## Results for crystals that contain cobalt: density, volume per atom and maximum atomic spin moment

This table holds calculated values of the density, volume per atom and maximum atomic spin moment for 10 crystals that contain cobalt, obtained with PBEsol in VASP.

```
crystal      structure  density (g/cm³)  volume per atom (Å³)  max. spin moment of an atom (μB)
CoAg3       Cu3Au type            10.41                15.254                               1.6
Nb2Co3Pt3        P-4m2            14.51                13.557                               0.5
CoIr3             Cmmm            19.84                13.298                               1.3
Co2NiPt3          C2/m            16.16                13.044                               1.9
CoCuPt            Imm2            14.14                12.435                               1.8
TaCo3           I4/mmm            12.64                11.748                               0.9
Ti3Co8W            R3m             9.49                11.655                               0.0
Al2Co3Ni          Amm2             7.16                11.188                               1.6
FeCo              P2/c             8.77                10.864                               2.5
Co4Ni3PtB4        Amm2            10.12                 8.890                               0.9
```

FeCo has the largest maximum atomic spin moment in the table, 2.5 μB, and Ti3Co8W has the smallest, 0.0 μB. In this table, the volume per atom does not follow the maximum atomic spin moment in any clear way.